Comparison of crystals of space group Immm that contain nitrogen by shear modulus, lattice parameter a and lattice parameter b

We calculate shear modulus, lattice parameter a and lattice parameter b for 7 crystals of space group Immm that contain nitrogen with SevenNet-0, using SevenNet 0.13.0, and list them below.

| crystal | shear modulus (GPa) | a (Å) | b (Å) |
|---|---|---|---|
| Y3In2N5 | 79 | 3.4453 | 4.81 |
| YSc2N3 | 105 | 3.2843 | 4.67 |
| HfTi4N5 | 127 | 3.0568 | 4.32 |
| YSc2Ga2N5 | 98 | 3.2063 | 4.58 |
| YSc4N5 | 104 | 3.2475 | 4.62 |
| Ti2CrN3 | 85 | 2.9872 | 4.18 |
| Hf2Nb2SiN5 | 91 | 3.0278 | 4.39 |

A larger lattice parameter b mostly goes with a larger lattice parameter a. Not every pair follows the rule. The lattice parameter b of Hf2Nb2SiN5 is larger than that of HfTi4N5, 4.39 Å against 4.32 Å, yet its lattice parameter a, 3.0278 Å, is smaller than that of HfTi4N5, 3.0568 Å. Of the crystals listed, 4 contain yttrium. Their mean lattice parameter a is 3.2959 Å, that of the others 3.0239 Å.